# Change in volume per atom and substitution energy computed for point defects in crystals that contain potassium

We calculate the change in volume per atom and substitution energy of 20 point defects in crystals that contain potassium with r2SCAN in VASP, and the following table reports the results.

| crystal | crystal structure | defect | change in volume (%) | substitution energy (eV) |
|---|---|---|---|---|
| KBe2BO3F2 | R32 | Ra-doped, cell of 36 atoms | 6.46 | 1.2 |
| K3BaSe2Cl | P4/mmm | Te-doped, cell of 28 atoms | 2.47 | 3.0 |
| KHF2 | I4/mcm | Ca-doped, cell of 32 atoms | 2.40 | 1.2 |
| KNiF3 | cubic perovskite | Sr-doped, cell of 30 atoms | 2.14 | −1.0 |
| KNa4Cl5 | R-3m | Cd-doped, cell of 30 atoms | 1.93 | 3.5 |
| K2NaGaAs2 | C2/c | Hg-doped, cell of 24 atoms | 1.67 | 1.6 |
| K3NaCr2O8 | P-3m1 | Rb-doped, cell of 28 atoms | 1.54 | 0.1 |
| KNb4O5F | P4/mmm | B-doped, cell of 33 atoms | 1.03 | 7.7 |
| KMgF3 | cubic perovskite | Rb-doped, cell of 35 atoms | 0.90 | 0.2 |
| K4HgP2 | R-3m | Rb-doped, cell of 28 atoms | 0.85 | 0.1 |
| K2NbBiO6 | Fm-3m | W-doped, cell of 40 atoms | 0.84 | −6.5 |
| KS | P-62m | Se-doped, cell of 36 atoms | 0.75 | 0.1 |
| KFeSe2 | C2/c | Mn-doped, cell of 32 atoms | 0.71 | −0.4 |
| KLaTi2O6 | P4/mmm | N-doped, cell of 40 atoms | 0.62 | 5.6 |
| KGa3 | F222 | Ge-doped, cell of 24 atoms | 0.07 | 0.8 |
| KNbO3 | Amm2 | Ba-doped, cell of 30 atoms | −0.55 | −2.2 |
| KCu4S3 | P4/mmm | C-doped, cell of 32 atoms | −0.85 | 4.2 |
| KBr | CsCl type | Cl-doped, cell of 32 atoms | −0.86 | −0.2 |
| K4CdAs2 | R-3m | Sr-doped, cell of 28 atoms | −1.55 | −0.3 |
| KCdSb | P4/nmm | Ge-doped, cell of 24 atoms | −1.75 | 1.2 |

The change in volume per atom spans a range from −1.75 % for Ge-doped KCdSb to 6.46 % for Ra-doped KBe2BO3F2. The data reveal no systematic link between the substitution energy and the change in volume per atom.

The calculations treat the defects as neutral and take the pure elements as the source and sink of the exchanged atoms.